# Ionisation energy, electron affinity and band gap across films with (110) faces, as calculated

The ionisation energy, electron affinity and band gap shown for these 7 films with (110) faces are calculated values, obtained with LDA in VASP. The atomic positions and cell shapes were taken from r2SCAN relaxations done beforehand.

```
crystal       crystal structure              film  ionisation energy (eV)  electron affinity (eV)  band gap (eV)
NbBiO4(110)              Cmc2_1             3.8 Å                   7.184                   4.316           2.87
ZnS(110)            zinc blende             7.7 Å                   6.262                   3.921           2.34
BeSe(110)           zinc blende            20.1 Å                   6.089                   3.920           2.17
InAgSe2(110)              I-42d             8.6 Å                   5.867                   4.847           1.02
MgZnO2(110)              P4/mmm            17.0 Å                   4.856                   3.492           1.36
SiGe(110)           zinc blende  11.7 Å, H-capped                   4.561                   3.671           0.89
ScAlN2(110)              P4/mmm            10.7 Å                   3.924                   2.737           1.19
```

A higher ionisation energy generally goes with a larger band gap here, although individual crystals may not follow it. The rule does not hold for every pair. InAgSe2(110) has a higher ionisation energy than MgZnO2(110) (5.867 eV against 4.856 eV), yet a smaller band gap (1.02 eV against 1.36 eV).